### A table of crystals of three elements with their minimum direct gap and volume per atom

The values in the table were not taken from experiment but calculated with rVV10 in VASP 6.6.1: they gave the minimum direct gap and volume per atom of 13 crystals of three elements.

| crystal | structure | minimum direct gap (eV) | volume per atom (Å³) |
|---|---|---|---|
| H3C4S | P2_1/c | 2.50 | 11.2 |
| Sc2AlN3 | R3 | 2.42 | 12.8 |
| SnPbO2 | P4mm | 1.84 | 19.6 |
| H8C14N | C2/c | 1.51 | 9.8 |
| CrMoO6 | Pm | 1.41 | 12.3 |
| BaSnO2 | Cmc2_1 | 1.33 | 20.1 |
| BeSnS2 | P-6m2 | 1.27 | 24.7 |
| MoSeS | P3m1 | 0.87 | 19.7 |
| WMoTe4 | P-6m2 | 0.83 | 26.8 |
| AlIn3P4 | Cm | 0.74 | 25.1 |
| SnSeS | P2_1/m | 0.71 | 25.4 |
| InSbSe3 | R3m | 0.57 | 27.5 |
| Al2SbAs | R3m | 0.19 | 27.3 |

The table showed a tendency for the volume per atom to be smaller in crystals whose minimum direct gap was larger. For Sc2AlN3 compared with H8C14N, the tendency was reversed. The minimum direct gap was 2.42 eV against 1.51 eV, while the volume per atom was 12.8 Å³ against 9.8 Å³, so Sc2AlN3 had the larger minimum direct gap and still the larger volume per atom. Averaged over the 3 crystals that contain selenium, the minimum direct gap was 0.72 eV. The remaining crystals averaged 1.40 eV.